### Results for films that contain silicon: ionisation energy and electron affinity

The table gives ionisation energy and electron affinity for 15 films that contain silicon, calculated with SCAN in VASP 6.6.1. The structures used here were relaxed in advance at the PBEsol level.

```
crystal,crystal structure,film,ionisation energy (eV),electron affinity (eV)
ZrSiC2(11-20),R3m,9.9 Å,3.68,2.693
SrSiN2(010),P2_1/c,10.9 Å,3.75,1.264
ZrPtSi(110),half-Heusler,10.7 Å,3.94,3.818
Mg2Si(110),antifluorite,11.2 Å,4.09,3.554
Si3Sn(010),Fmm2,"19.2 Å, H-capped",4.45,3.857
SiGe(010),Ama2,"22.2 Å, H-capped",4.69,3.843
Si5Ge(100),Imm2,"7.8 Å, H-capped",4.92,3.472
SiC(10-10),wurtzite,"16.0 Å, H-capped",5.13,2.229
CdSiN2(11-20),R3m,9.4 Å,5.15,4.576
Si3N4(0001),P6_3/m,7.3 Å,6.03,3.735
Si2GeN4(100),P2_1/m,13.5 Å,7.12,5.699
SiGeSn2O8(010),Cmm2,9.6 Å,7.47,6.369
HfSiO4(010),Cmmm,13.0 Å,7.59,5.640
SiO2(0001),P3_121,16.4 Å,8.74,4.397
SiGeO4(110),I4_1md,8.6 Å,8.93,5.333
```

SiGeSn2O8(010) has the largest electron affinity in the table, at 6.369 eV, and SrSiN2(010) the smallest, at 1.264 eV. As a rule, though with exceptions, a crystal with a larger electron affinity here also has a higher ionisation energy. One exception: ZrPtSi(110) has a larger electron affinity than SiC(10-10), 3.818 eV against 2.229 eV, but a lower ionisation energy, 3.94 eV against 5.13 eV. Among the crystals, the 4 that contain oxygen average 5.435 eV in electron affinity. The others average 3.522 eV.